**Gap between filled and empty levels and maximum shift of a host atom of point defects in crystals that contain calcium**

The table below lists the gap between filled and empty levels and maximum shift of a host atom of 6 point defects in crystals that contain calcium, all calculated with PBE in VASP.

```
crystal   crystal structure                                                                         defect  gap between filled and empty levels (eV)  max. shift of a host atom (Å)
Sr2CaO3               P-3m1  Ca-on-Sr antisite, −2.4% biaxial strain in the (0001) plane, cell of 24 atoms                                     3.288                           0.06
CaGa2P2            P6_3/mmc                                               H interstitial, cell of 31 atoms                                     0.000                           0.25
CaCd2As2              P-3m1                                                   Ca vacancy, cell of 29 atoms                                     0.000                           0.11
CaSi2                P4_332                                            Ca-on-Si antisite, cell of 24 atoms                                     0.060                           0.78
CaMgH4               P2_1/m                                                   Ca vacancy, cell of 23 atoms                                     2.328                           1.95
Ca2PbO4                Pbam                                              Cu interstitial, cell of 29 atoms                                     0.000                           0.74
```

We looked for a trend between the gap between filled and empty levels and the maximum shift of a host atom here and found none worth stating.